## Density and volume per atom of crystals that contain sulfur from calculation

Below are 11 crystals that contain sulfur. Their density and volume per atom come from SevenNet-l3i5 calculations carried out in SevenNet. The mean atomic mass is not a result of the calculations. It follows from the formula. Some of the crystals here exist only on paper. Calculations of this type do not decide whether they can be made.

| crystal | structure | mean atomic mass (u) | density (g/cm³) | volume per atom (Å³) |
|---|---|---|---|---|
| NaS | zinc blende | 27.5 | 1.387 | 32.949 |
| Mg3Se2S | P3m1 | 43.8 | 2.839 | 25.632 |
| SnS2 | Fd-3m | 60.9 | 4.147 | 24.400 |
| Zn3CdS4 | P-43m | 54.6 | 4.194 | 21.620 |
| ZnInPS | R3m | 60.8 | 4.224 | 23.904 |
| Cd2TeS | R3m | 96.1 | 5.148 | 31.003 |
| Cd3TeSeS | Cm | 96.0 | 5.213 | 30.573 |
| ScTaPb2S6 | Fm-3m | 83.3 | 5.827 | 23.727 |
| Cd6Se5S | P2/m | 91.8 | 6.544 | 23.290 |
| HfReTe2S2 | Imm2 | 114.0 | 7.449 | 25.414 |
| PtS | rock salt | 113.6 | 11.381 | 16.571 |

Of all entries, PtS has the highest density (11.381 g/cm³) and NaS has the lowest (1.387 g/cm³). A higher density tends to go with a higher mean atomic mass in this table.

ScTaPb2S6 and Cd2TeS go against this tendency: ScTaPb2S6 has the higher density (5.827 g/cm³ against 5.148 g/cm³), yet its mean atomic mass, 83.3 u, is lower than that of Cd2TeS, 96.1 u. Density is the ratio of mean atomic mass to volume per atom. The atoms of Cd2TeS are heavier than those of ScTaPb2S6, but the volume per atom is larger by more: 31.003 Å³ against 23.727 Å³. Hence Cd2TeS is the less dense crystal.